For 10 crystals of four elements, the table gives the effective electron mass and minimum optical phonon frequency as calculated in GPAW at the PBEsol level.

```
crystal     structure  electron mass (mₑ)  min. optical phonon at Γ (cm⁻¹)
K2NbBiO6        Fm-3m                0.26                             79.4
K2Be2AsP        P-6m2                0.43                             74.1
KHfPBr2         P-6m2                1.27                             54.7
MgPb2TeSe2      P-3m1                0.20                             50.8
CsKCdSe2        P-4m2                0.27                             50.3
ZrHfSe2S2          C2                1.05                             43.0
CuAgBi2O4       P-6m2                0.41                             16.2
CsGeI2Br         Pmmm                0.19                            −62.1
LaAl2InO6         R32                0.33                           −111.1
Mg2NbAlO6       Fm-3m                0.31                           −310.1
```

No clear trend links the effective electron mass to the minimum optical phonon frequency across these crystals. Of all entries, KHfPBr2 has the largest effective electron mass (1.27 mₑ) and CsGeI2Br the smallest effective electron mass (0.19 mₑ). Read a negative phonon frequency in this table as an imaginary one. An imaginary frequency means that this form of the structure is not stable. The calculations do not tell us if every crystal here can be made. Some of them have not been made and exist only on paper.